The table covers 7 crystals of space group P6_3/mcm. Their lattice parameter a, maximum zone-centre phonon frequency without LO shift and longitudinal speed of sound were obtained from calculations with PET-OMAD-S in UPET 0.3.1.

| crystal | a (Å) | max. phonon at Γ, no LO shift (cm⁻¹) | longitudinal speed of sound (km/s) |
|---|---|---|---|
| Ca5Bi3 | 9.1452 | 230.0 | 3.5 |
| Sr6GaAs5 | 7.7639 | 275.9 | 3.7 |
| Zr3Nb2Al3 | 8.1469 | 323.8 | 5.3 |
| Hf3Nb2Al3 | 8.0515 | 337.9 | 4.6 |
| Hf3Ti2Si3 | 7.6737 | 359.6 | 5.1 |
| Sr6GaP5 | 7.5820 | 373.3 | 4.5 |
| Ti2Nb3Si3 | 7.4753 | 418.3 | 6.1 |

Ti2Nb3Si3 marks the upper end of the longitudinal speed of sound range with 6.1 km/s, and Ca5Bi3 the lower end with 3.5 km/s. Crystals with a higher maximum zone-centre phonon frequency without LO shift tend to have a higher longitudinal speed of sound as well. The trend does not hold for Sr6GaP5 compared with Zr3Nb2Al3. With a maximum zone-centre phonon frequency without LO shift of 373.3 cm⁻¹ against 323.8 cm⁻¹, Sr6GaP5 still has the lower longitudinal speed of sound, 4.5 km/s against 5.3 km/s. Splitting the table into the 3 crystals that contain niobium and the rest gives mean longitudinal speeds of sound of 5.3 km/s and 4.2 km/s.